Crystals of two elements: bulk modulus, volume per atom and transverse speed of sound

This table lists the bulk modulus, volume per atom and transverse speed of sound of 14 crystals of two elements. The values were calculated with PET-MAD-S 1.6 in UPET. The mean atomic mass depends only on the chemical formula. It is therefore not a calculated property.

```
crystal              bulk modulus (GPa)  volume per atom (Å³)  mean atomic mass (u)  transverse speed of sound (km/s)
Hf6Ta (I4/mmm)                    84.64                 21.75                 178.8                             1.580
SrHg2 (P6/mmm)                    32.23                 28.69                 162.9                             1.260
LuS (rock salt)                  105.41                 19.39                 103.5                             2.465
SnSe (rock salt)                  50.43                 27.40                  98.8                             2.082
NbMo3 (R-3m)                     169.66                 16.23                  95.2                             2.925
LaMg (CsCl type)                  33.33                 31.58                  81.6                             1.951
GaAs (rock salt)                  81.85                 18.87                  72.3                             2.358
NbS (NiAs type)                  165.10                 15.66                  62.5                             3.686
AlAs (zinc blende)                68.14                 22.93                  51.0                             3.295
Si3Sn (P3m1)                      71.62                 23.57                  50.7                             3.375
CuS (zinc blende)                 93.65                 17.23                  47.8                             2.233
Si5Sn (P3m1)                      75.78                 22.36                  43.2                             3.720
Ge3N4 (P6_3/m)                   190.95                 12.31                  39.1                             3.922
Be2C (antifluorite)              177.36                  6.75                  10.0                             9.488
```

Of all crystals in the table, Be2C has the highest transverse speed of sound, at 9.488 km/s. SrHg2 has the lowest transverse speed of sound, at 1.260 km/s. When the transverse speed of sound is higher, the mean atomic mass is usually lower. The trend does not hold for LuS and LaMg. LuS has a transverse speed of sound of 2.465 km/s, while LaMg has 1.951 km/s. However, LuS has a mean atomic mass of 103.5 u, which is higher than the 81.6 u of LaMg. NbMo3 and CuS are another exception. NbMo3 has the higher transverse speed of sound, with 2.925 km/s against 2.233 km/s. Still, its mean atomic mass of 95.2 u is higher than the 47.8 u of CuS.